Crystals that contain zinc: density, bulk modulus and Debye temperature

Calculations with r2SCAN+D3(BJ)-ATM in the unnamed plane-wave code gave the density, bulk modulus and Debye temperature shown here. The table contains 10 crystals that contain zinc.

```
crystal               density (g/cm³)  bulk modulus (GPa)  elastic Debye temperature (K)
MgZnAl4O8 (F-43m)                4.12               209.9                          809.2
MgZnSeS (P3m1)                   3.70                63.8                          296.4
MgZn3Cd2O6 (P31m)                5.73               129.8                          333.3
Mg2Zn3CdO6 (P31m)                5.08               135.2                          403.9
Mg3Zn2CdSe3S3 (P31m)             3.84                61.4                          275.1
Zn2SnO4 (spinel)                 6.50               177.5                          428.1
MgZn3Sn2O8 (R-3m)                6.11               173.0                          458.6
Zn2SeS (P-4m2)                   4.81                73.7                          315.5
MgZnSnO4 (Imma)                  5.71               168.9                          492.5
Mg3ZnSn2O8 (R-3m)                5.31               165.0                          530.7
```

The bulk modulus mostly rises with the Debye temperature. Crystals with a higher Debye temperature usually show a higher bulk modulus. Mg3ZnSn2O8 and Zn2SnO4 go against this tendency. Mg3ZnSn2O8 has the higher Debye temperature of the two (530.7 K against 428.1 K). Yet its bulk modulus is lower (165.0 GPa against 177.5 GPa). Among these crystals, the bulk modulus is highest for MgZnAl4O8 (209.9 GPa). It is lowest for Mg3Zn2CdSe3S3 (61.4 GPa). A mean bulk modulus of 66.3 GPa holds for the 3 crystals that contain sulfur. The remaining crystals give a mean of 165.6 GPa.